### Volume per atom and density of crystals of space group P4mm

This file covers 6 crystals of space group P4mm. Their volume per atom and density are results of calculations with PBE in the unnamed code, not measured values. Unlike the other columns, the mean atomic mass is obtained from the formula alone.

\begin{tabular}{lrrr}
\hline
crystal & mean atomic mass (u) & volume per atom (Å³) & density (g/cm³) \\
\hline
Ti2Pt3Ir3B2 & 127.9 & 14.684 & 14.5 \\
Ga2BiSb & 117.5 & 26.815 & 7.3 \\
Co2PdPt & 104.8 & 13.427 & 13.0 \\
ZrHfSi2Se2 & 80.6 & 18.987 & 7.1 \\
Mn2FeCo2Ni2Cu & 58.1 & 11.690 & 8.2 \\
CoSbO3 & 45.7 & 11.518 & 6.6 \\
\hline
\end{tabular}

Across the table, the mean atomic mass mostly rises with the volume per atom, though not in every case. Ga2BiSb and Ti2Pt3Ir3B2 run against the tendency: with a volume per atom of 26.815 Å³ against 14.684 Å³, Ga2BiSb has the larger volume per atom, whereas its mean atomic mass, 117.5 u against 127.9 u, is lower. Within the table, the volume per atom is largest for Ga2BiSb, at 26.815 Å³, and smallest for CoSbO3, at 11.518 Å³. Of the crystals listed, 3 contain cobalt. Their mean volume per atom is 12.212 Å³, against 20.162 Å³ for the remainder.

Users should be aware that some crystals in this set exist only on paper, and that calculations of this kind do not show whether every crystal can be made.